For 7 crystals of three elements, the table lists effective hole mass, volume per atom and effective electron mass. These are calculated values, obtained with r2SCAN-L in VASP. I worked out the mean atomic mass from each formula, so it isn't a product of the calculations.

```
crystal                mean atomic mass (u)  hole mass (mₑ)  volume per atom (Å³)  electron mass (mₑ)
BaSbH (R3m)                           86.70            0.29                 30.33                 0.4
NbInPt (half-Heusler)                134.27            0.19                 20.50                 0.1
SnSiO4 (P6_3)                         35.13            3.09                 18.93                 0.6
ZnBeS2 (I-42d)                        34.63            0.68                 16.80                 0.4
Sc2CdO4 (R3m)                         38.05            1.60                 13.40                 0.5
B5As4P (R3m)                          38.47            0.25                 13.36                 0.3
Sc2ZnO4 (R3m)                         31.33            1.11                 12.31                 0.8
```

In most cases a larger effective hole mass goes with a larger effective electron mass, although there are exceptions. SnSiO4 has a larger effective hole mass than Sc2ZnO4 (3.09 mₑ against 1.11 mₑ), but its effective electron mass, 0.6 mₑ, is smaller than that of Sc2ZnO4, 0.8 mₑ.